### Crystals that contain platinum: calculated minimum direct gaps

Calculations with HSE06@PBE in GPAW supplied the minimum direct gaps shown here for 14 crystals that contain platinum. Before the calculations, each structure was relaxed with PBEsol. Only the formula is needed for the mean atomic mass, so it is not a result of the calculations.

```json
[
  {"crystal": "Pt2GeCO2", "structure": "Pc", "minimum direct gap (eV)": 1.323, "mean atomic mass (u)": 84.47},
  {"crystal": "PtAs2", "structure": "Pa-3", "minimum direct gap (eV)": 1.421, "mean atomic mass (u)": 114.97},
  {"crystal": "KPt2S3", "structure": "R-3m", "minimum direct gap (eV)": 2.127, "mean atomic mass (u)": 87.57},
  {"crystal": "Cs2PtS2", "structure": "Immm", "minimum direct gap (eV)": 2.704, "mean atomic mass (u)": 105.00},
  {"crystal": "K2PtCl6", "structure": "P4/mnc", "minimum direct gap (eV)": 3.175, "mean atomic mass (u)": 54.00},
  {"crystal": "CdPtH6", "structure": "R-3", "minimum direct gap (eV)": 3.322, "mean atomic mass (u)": 39.19},
  {"crystal": "K2PtCl4", "structure": "P4/mmm", "minimum direct gap (eV)": 3.411, "mean atomic mass (u)": 59.30},
  {"crystal": "Rb2PtCl4", "structure": "P4/mmm", "minimum direct gap (eV)": 3.519, "mean atomic mass (u)": 72.55},
  {"crystal": "Cs2PtCl4", "structure": "P4/mmm", "minimum direct gap (eV)": 3.619, "mean atomic mass (u)": 86.10},
  {"crystal": "PtH4", "structure": "I4_1md", "minimum direct gap (eV)": 3.629, "mean atomic mass (u)": 39.82},
  {"crystal": "Sr2PtTeO6", "structure": "C2/m", "minimum direct gap (eV)": 4.034, "mean atomic mass (u)": 59.39},
  {"crystal": "ZnPtF6", "structure": "R-3", "minimum direct gap (eV)": 4.336, "mean atomic mass (u)": 46.81},
  {"crystal": "Li2PtF6", "structure": "P4_2/mnm", "minimum direct gap (eV)": 4.757, "mean atomic mass (u)": 35.88},
  {"crystal": "K2PtF6", "structure": "P-3m1", "minimum direct gap (eV)": 4.762, "mean atomic mass (u)": 43.03}
]
```

Sorting by mean atomic mass shows a tendency: the higher the mean atomic mass, the smaller the minimum direct gap, with some departures. For Sr2PtTeO6 (mean atomic mass 59.39 u, minimum direct gap 4.034 eV) and CdPtH6 (mean atomic mass 39.19 u, minimum direct gap 3.322 eV), the tendency fails: the higher mean atomic mass belongs to Sr2PtTeO6, yet its minimum direct gap is larger.